Listed below are 12 crystals of three elements together with their net spin moment per atom and volume per atom. These values were obtained from PBE+U calculations in VASP 6.6.1. Unlike the other columns, the mean atomic mass derives from the chemical formula alone.

| crystal | structure | net moment per atom (μB) | mean atomic mass (u) | volume per atom (Å³) |
|---|---|---|---|---|
| GdTl9Te6 | I4/m | 0.438 | 173 | 34.4 |
| Gd6Rh4Te15 | C2/m | 1.714 | 131 | 28.4 |
| GdMn4In8 | I4/mmm | 0.393 | 100 | 20.9 |
| Li8Eu7Sn10 | Cmmm | 2.018 | 92 | 27.1 |
| In4Fe2O9 | Pbam | 0.000 | 48 | 13.7 |
| SrNi2O3 | Pmmn | 0.000 | 42 | 14.1 |
| Cs2V5O13 | I4mm | 0.050 | 36 | 19.9 |
| SrFe4O7 | C2/c | 0.000 | 35 | 15.4 |
| Cr2As2O7 | C2/m | 0.000 | 33 | 13.7 |
| Na4Fe3O6 | C2/m | 0.000 | 27 | 14.7 |
| Li2Co2O3 | P4_32_12 | 0.000 | 26 | 10.6 |
| Li12EuMg16 | I-43m | 0.263 | 22 | 21.9 |

As a rule, though not without exceptions, the crystals with the larger volume per atom are also those with the larger net spin moment per atom. The tendency is not followed by GdTl9Te6 and Li8Eu7Sn10. Here GdTl9Te6 has the larger volume per atom, 34.4 Å³ compared with 27.1 Å³, while its net spin moment per atom of 0.438 μB is smaller than the value of 2.018 μB for Li8Eu7Sn10.

The 7 crystals that contain oxygen have a mean volume per atom of 14.6 Å³, compared with 26.5 Å³ for the remaining crystals. Of the crystals in the table, GdTl9Te6 has the largest volume per atom, at 34.4 Å³, and Li2Co2O3 has the smallest, at 10.6 Å³.